Listed below are the volume per atom and minimum direct gap of 9 crystals that contain phosphorus. The values were calculated with Quantum ESPRESSO at the PBE level.

| crystal | structure | volume per atom (Å³) | minimum direct gap (eV) |
|---|---|---|---|
| In7AsP6 | Imm2 | 26.816 | 0.221 |
| KPb2PCl2 | P-6m2 | 29.875 | 0.528 |
| CdGeP2 | I-42d | 23.109 | 0.614 |
| Bi3SbPClO4 | Cm | 19.180 | 1.032 |
| Sr4P2O | I4/mmm | 26.654 | 1.300 |
| Al2AsP | P3m1 | 22.162 | 1.834 |
| Ca3PCl3 | Pm-3m | 26.558 | 1.846 |
| Li2NbPO6 | R3 | 9.877 | 3.288 |
| Ba3AlPO7 | P6_3mc | 18.292 | 3.384 |

A broad inverse correlation between minimum direct gap and volume per atom is observed, with a larger minimum direct gap mostly going together with a smaller volume per atom. This tendency is not followed by Ca3PCl3 and Bi3SbPClO4. Although the minimum direct gap of Ca3PCl3 is larger (1.846 eV against 1.032 eV), its volume per atom of 26.558 Å³ is larger than the 19.180 Å³ of Bi3SbPClO4. The volumes per atom range from 9.877 Å³ for Li2NbPO6 to 29.875 Å³ for KPb2PCl2.

The volumes calculated with PBE are expected to be somewhat larger than in experiment, which makes the densities slightly too low.